The 9 point defects in crystals that contain sulfur in the table below were treated with PBE in ABINIT, and their calculated defect formation energy and maximum gap near the Fermi level are listed.

| crystal | crystal structure | defect | defect formation energy (eV) | max. gap near the Fermi level (eV) |
|---|---|---|---|---|
| AgGaS2 | I-42d | Ag vacancy, cell of 31 atoms | 1.01 | 1.16 |
| Zn2Hg2SeS3 | Pmm2 | Se vacancy, cell of 31 atoms | 1.52 | 1.04 |
| Zn3CS | R32 | S vacancy, cell of 29 atoms | 2.95 | 1.00 |
| BaPt2S3 | P4_12_12 | Ba vacancy, cell of 23 atoms | 5.24 | 0.89 |
| Cd3SeS2 | P3m1 | S-on-Se antisite, cell of 24 atoms | -0.08 | 0.72 |
| AlGaIn2S6 | R3 | Ga-on-In antisite (site 1 of 2), cell of 30 atoms | 0.12 | 0.59 |
| TiSn3Se2S6 | Cm | Sn vacancy (next to 5 S and 1 Se), cell of 23 atoms | 1.74 | 0.56 |
| Cd4Hg2TeS5 | Cm | Cd vacancy (site 1 of 4), cell of 23 atoms | 3.40 | 0.52 |
| SnPb2TeS2 | P3m1 | S interstitial, cell of 25 atoms | 1.37 | 0.26 |

No clear relationship between the maximum gap near the Fermi level and the defect formation energy is apparent in this table. Of the crystals considered, the Ag vacancy in AgGaS2 has the largest maximum gap near the Fermi level, at 1.16 eV, whereas the S interstitial in SnPb2TeS2, at 0.26 eV, has the smallest. In each case the defect carries no charge, and the energy is referenced to exchange of atoms with the pure elements.